# Vanadium-doped crystals and their computed maximum gap near the Fermi level, distance to the site's neighbours and change in volume per atom

Here is what I got for 17 vanadium-doped crystals. The table lists their maximum gap near the Fermi level, distance to the site's neighbours and change in volume per atom, all calculated with PBEsol in the unnamed plane-wave code.

<table>
<tr><th>crystal</th><th>crystal structure</th><th>defect</th><th>max. gap near the Fermi level (eV)</th><th>mean distance to neighbours (Å)</th><th>change in volume (%)</th></tr>
<tr><td>Cu2SiS3</td><td>Cc</td><td>V-doped, cell of 36 atoms</td><td>0.4</td><td>2.2342</td><td>0.43</td></tr>
<tr><td>Ta3N5</td><td>Cmcm</td><td>V-doped, cell of 48 atoms</td><td>1.0</td><td>2.0451</td><td>-0.79</td></tr>
<tr><td>Zr3GeO8</td><td>I-42m</td><td>V-doped, cell of 24 atoms</td><td>1.1</td><td>2.1063</td><td>-3.20</td></tr>
<tr><td>BaSr2Ti3O9</td><td>P-3m1</td><td>V-doped, cell of 30 atoms</td><td>1.4</td><td>1.9130</td><td>-0.99</td></tr>
<tr><td>BaSrTi2O6</td><td>R3m</td><td>V-doped, cell of 40 atoms</td><td>1.4</td><td>1.9250</td><td>-1.25</td></tr>
<tr><td>BaSrZrTiO6</td><td>P4_2/m</td><td>V-doped, cell of 40 atoms</td><td>1.5</td><td>1.9589</td><td>-1.71</td></tr>
<tr><td>Ta2O5</td><td>Cmmm</td><td>V-doped, cell of 28 atoms</td><td>1.7</td><td>1.9191</td><td>-1.65</td></tr>
<tr><td>BaZrO3</td><td>I4/mcm</td><td>V-doped, cell of 40 atoms</td><td>1.8</td><td>1.9780</td><td>-1.78</td></tr>
<tr><td>SrSnO3</td><td>Imma</td><td>V-doped, cell of 30 atoms</td><td>2.0</td><td>1.9531</td><td>-2.38</td></tr>
<tr><td>ZnGeN2</td><td>Pna2_1</td><td>V-doped, cell of 32 atoms</td><td>2.1</td><td>1.8721</td><td>0.24</td></tr>
<tr><td>CaMo2PbO8</td><td>I-4</td><td>V-doped, cell of 24 atoms</td><td>2.2</td><td>1.7297</td><td>-4.63</td></tr>
<tr><td>Nb2O5</td><td>C2/c</td><td>V-doped, cell of 28 atoms</td><td>2.2</td><td>1.9209</td><td>-1.72</td></tr>
<tr><td>MgHfTiO5</td><td>Amm2</td><td>V-doped, cell of 48 atoms</td><td>2.4</td><td>1.9674</td><td>-1.57</td></tr>
<tr><td>LiNbO3</td><td>R3c</td><td>V-doped, cell of 40 atoms</td><td>2.9</td><td>1.9274</td><td>-1.18</td></tr>
<tr><td>Mg3WN4</td><td>Pmn2_1</td><td>V-doped, cell of 32 atoms</td><td>3.1</td><td>1.8090</td><td>-1.02</td></tr>
<tr><td>K3NaSe2O8</td><td>P-3m1</td><td>V-doped, cell of 42 atoms</td><td>3.7</td><td>1.7071</td><td>0.56</td></tr>
<tr><td>Na2MoO4</td><td>spinel</td><td>V-doped, cell of 56 atoms</td><td>4.1</td><td>1.7155</td><td>-0.45</td></tr>
</table>

I get the largest maximum gap near the Fermi level for V-doped Na2MoO4, 4.1 eV, and the smallest maximum gap near the Fermi level for V-doped Cu2SiS3, 0.4 eV. I see a tendency for a larger distance to the site's neighbours to come with a smaller maximum gap near the Fermi level, with a few entries that don't follow it. It doesn't hold for every pair. For V-doped MgHfTiO5 I get a distance to the site's neighbours of 1.9674 Å and a maximum gap near the Fermi level of 2.4 eV, for V-doped BaSr2Ti3O9 a distance to the site's neighbours of 1.9130 Å and a maximum gap near the Fermi level of 1.4 eV, so V-doped MgHfTiO5 has the larger distance to the site's neighbours but its maximum gap near the Fermi level is larger. With a distance to the site's neighbours of 1.9250 Å for V-doped BaSrTi2O6 and 1.9274 Å for V-doped LiNbO3, the two are close, yet the maximum gap near the Fermi level comes out at 1.4 eV and 2.9 eV.